Comparing films that contain tungsten by work function and density of states near the Fermi level

This step of the workflow collects the work function and density of states near the Fermi level of 14 films that contain tungsten, each calculated with r2SCAN using VASP 6.6.1. The crystal structures used here were relaxed beforehand with PBEsol.

```
crystal        crystal structure                     film  work function (eV)  DOS within 0.2 eV of the Fermi level (states/eV per atom)
AlW2(001)                   Fmmm                   13.1 Å                5.68                                                       0.78
HfTiW2O8(010)               Cmmm                    3.4 Å                4.79                                                       0.52
TiCuRuW(110)                P4mm                    6.6 Å                4.77                                                       0.94
WSiC2(010)                Pmn2_1                   13.3 Å                4.69                                                       0.73
W2MoN3(11-20)              P-6m2                    5.7 Å                4.51                                                       0.30
VW2Si6(010)                 Immm                    7.8 Å                4.49                                                       0.70
NbWSi4(001)             I4_1/amd                    4.0 Å                4.45                                                       0.95
W2MoSi6(110)              I4/mmm                    4.5 Å                4.42                                                       0.60
Cr2WB3(001)                    –    9 Å, W at the surface                4.34                                                       0.69
WSiGe(001)                     –  12 Å, Ge at the surface                4.32                                                       0.56
WMoN(110)                 I4_1md                    7.5 Å                4.25                                                       0.52
W2Mo3(100)                  C2/m                   10.5 Å                4.09                                                       0.73
TaWMo(100)                  Fmm2                    6.4 Å                3.99                                                       1.22
TiW(100)                    Cmmm                    9.4 Å                3.82                                                       1.33
```

At 1.33 states/eV per atom, the density of states near the Fermi level of TiW(100) is the highest in this set, while W2MoN3(11-20) has the lowest density of states near the Fermi level, 0.30 states/eV per atom. There is no clear connection here between the density of states near the Fermi level and the work function.